Table of density of states near the Fermi level and mean nearest-neighbour distance for films that contain tantalum

Calculations with r2SCAN+SOC in the unnamed code give the density of states near the Fermi level and mean nearest-neighbour distance of the 8 films that contain tantalum shown in the table.

| crystal | crystal structure | film | DOS within 0.2 eV of the Fermi level (states/eV per atom) | mean nearest-neighbour distance (Å) |
|---|---|---|---|---|
| Zr2TaGe2(100) | P4/mbm | 6.9 Å | 0.90 | 2.693 |
| TaN(10-10) | P-62m | 16.3 Å | 0.23 | 2.080 |
| Ta3Nb2N5(10-10) | – | 7 Å, Nb at the surface | 0.41 | 2.073 |
| Ta4W(100) | I4/m | 7.3 Å | 0.93 | 2.718 |
| TaAlCu2(110) | P4/mmm | 10.1 Å | 0.56 | 2.543 |
| Ta3WMo2(101) | P4/mmm | 9.1 Å | 0.80 | 2.690 |
| TaSn2(101) | I4/mcm | 8.6 Å | 0.45 | 2.784 |
| HfTa2C3(001) | I4/mmm | 13.5 Å | 0.30 | 2.192 |

At one end of the mean nearest-neighbour distance range stands TaSn2(101) with 2.784 Å. At the other end stands Ta3Nb2N5(10-10) with 2.073 Å. Crystals with a higher density of states near the Fermi level tend to have a larger mean nearest-neighbour distance as well. An exception: Zr2TaGe2(100) has a higher density of states near the Fermi level than TaSn2(101) (0.90 states/eV per atom and 0.45 states/eV per atom), but the mean nearest-neighbour distance of Zr2TaGe2(100), 2.693 Å, is smaller than that of TaSn2(101), 2.784 Å.